Table of band gap and mean nearest-neighbour distance for films with (100) faces

Here we collect the band gap and mean nearest-neighbour distance of 16 films with (100) faces. The values come from calculations with r2SCAN, run in VASP 6.6.1.

```
crystal	crystal structure	film	band gap (eV)	mean nearest-neighbour distance (Å)
In(100)	I4/mmm	7.7 Å	0.0	3.1943
TaTe4(100)	P4/mcc	13.3 Å	0.0	2.8849
HfCoNiSi2(100)	I-4m2	3.7 Å	0.0	2.2300
InAg(100)	C2/m	14.3 Å	0.0	2.8974
ZrHf3Ti2N6(100)	C2/m	4.7 Å	0.0	2.1395
RuC2(100)	Pmmn	5.1 Å	0.0	1.6196
AlWMo(100)	I4mm	4.8 Å	0.0	2.5726
AlIn2Sb3(100)	I-4m2	6.8 Å	0.3	2.7611
KMgBi(100)	P4/nmm	7.3 Å	0.7	3.1259
Cs2PdI6(100)	I4/mmm	13.3 Å	0.7	2.9771
ZrSeO(100)	P4/nmm	7.3 Å	1.5	2.3380
TiSiO4(100)	C2/m	8.9 Å	1.8	1.7827
ZnCd2SeS2(100)	I-4m2	6.1 Å	1.9	2.4327
MgSb2O6(100)	P4_2/mnm	9.5 Å	2.3	1.9589
Al3As2P(100)	I-4m2	4.0 Å	2.4	2.3397
Zn2CdS3(100)	Cmc2_1	17.8 Å	2.6	2.3395
```

In(100) has the largest mean nearest-neighbour distance in the table, 3.1943 Å. RuC2(100) has the smallest, 1.6196 Å. Knowing the mean nearest-neighbour distance of a crystal here says little about its band gap. The mean nearest-neighbour distance of ZrSeO(100) (2.3380 Å) is close to that of Zn2CdS3(100) (2.3395 Å). The band gap is not. It is 1.5 eV for ZrSeO(100) and 2.6 eV for Zn2CdS3(100).